**Crystals that contain phosphorus and their densities of states near the Fermi level**

This table covers densities of states near the Fermi level for 14 crystals that contain phosphorus. The numbers come from calculations. They were run in VASP with r2SCAN. Before these calculations, the structures were relaxed. The method for that step was PBE+D3(BJ). The mean atomic mass is known from the formula alone. The calculations do not produce it.

| crystal | structure | mean atomic mass (u) | DOS within 0.2 eV of the Fermi level (states/eV per atom) |
|---|---|---|---|
| NbPI | P3m1 | 83.6 | 0.95 |
| WPBr | P-6m2 | 98.2 | 0.84 |
| WMoP2I2 | P-6m2 | 99.3 | 0.67 |
| SnBi2P2I2 | R3m | 121.8 | 0.55 |
| ScBP2 | P-3m1 | 29.4 | 0.43 |
| Ta2AsPS6 | Cm | 66.0 | 0.42 |
| CaHg2P2 | I4/mmm | 100.6 | 0.39 |
| TiPTe3 | R-3 | 92.3 | 0.35 |
| SbAsPN | P3m1 | 60.4 | 0.30 |
| InB3P2N2 | P3m1 | 29.7 | 0.27 |
| AlB3P2N2 | P3m1 | 18.7 | 0.21 |
| GaB3P2N2 | P3m1 | 24.0 | 0.20 |
| P2CO5 | Imm2 | 19.2 | 0.17 |
| Ga2PN | P-6m2 | 46.1 | 0.04 |

- The mean atomic mass tends to follow the density of states near the Fermi level. Crystals whose density of states near the Fermi level is higher mostly have a mean atomic mass that is higher.
- NbPI and CaHg2P2 break this trend. NbPI has the higher density of states near the Fermi level of the two, 0.95 states/eV per atom against 0.39 states/eV per atom. Yet its mean atomic mass is lower: 83.6 u against 100.6 u.
- ScBP2 and TiPTe3 likewise go against the tendency. The density of states near the Fermi level of ScBP2 is 0.43 states/eV per atom, and that of TiPTe3 is 0.35 states/eV per atom. The higher density of states near the Fermi level belongs to ScBP2. Even so, ScBP2 has the lower mean atomic mass. Its value is 29.4 u, compared with 92.3 u for TiPTe3.
- Here the density of states near the Fermi level goes up and down: AlB3P2N2 0.21 states/eV per atom, GaB3P2N2 0.20 states/eV per atom, InB3P2N2 0.27 states/eV per atom. The only change is one element, going down its group.